We calculate the minimum direct gaps of 19 crystals that contain titanium with LDA, using GPAW 26.7.0, and collect the results in the table below. A separate r2SCAN relaxation fixed the crystal structures before this step. The mean atomic mass is not a result of the calculations. It follows directly from the formula.

```
crystal              minimum direct gap (eV)  mean atomic mass (u)
TiSnPb2O6 (P4mm)                         2.2                    68
ZrTi2Pb3O9 (Cm)                          2.5                    64
Sr2HfTiO6 (Fm-3m)                        2.5                    50
ZrTiSn2O6 (P4/mmm)                       1.6                    47
Sr6TiO8 (Fm-3m)                          3.2                    47
BaTiO3 (P4mm)                            2.1                    47
Sr3HfTi2O9 (P4/mmm)                      2.0                    45
Sr2TiSnO6 (I4/m)                         3.0                    44
Sr2ZrTiO6 (I4/m)                         2.5                    41
Sr2ZrTiO6 (Fm-3m)                        2.4                    41
Sr2TiO4 (I4/mmm)                         2.1                    41
TiZnCl6 (R-3)                            1.9                    41
Li2TiWO6 (P4/mmm)                        0.8                    34
ZrTi3O8 (Immm)                           2.1                    30
Li2TiTeO6 (R3)                           2.8                    29
TiO2 (Pbca)                              2.2                    27
TiSi2GeO8 (Pm)                           1.3                    25
Ti3Si5C8 (P-4)                           0.9                    24
Mg2TiSiO6 (Cm)                           3.7                    22
```

In this table the minimum direct gap does not follow the mean atomic mass in any clear way. The minimum direct gap ranges from 0.8 eV for Li2TiWO6 up to 3.7 eV for Mg2TiSiO6.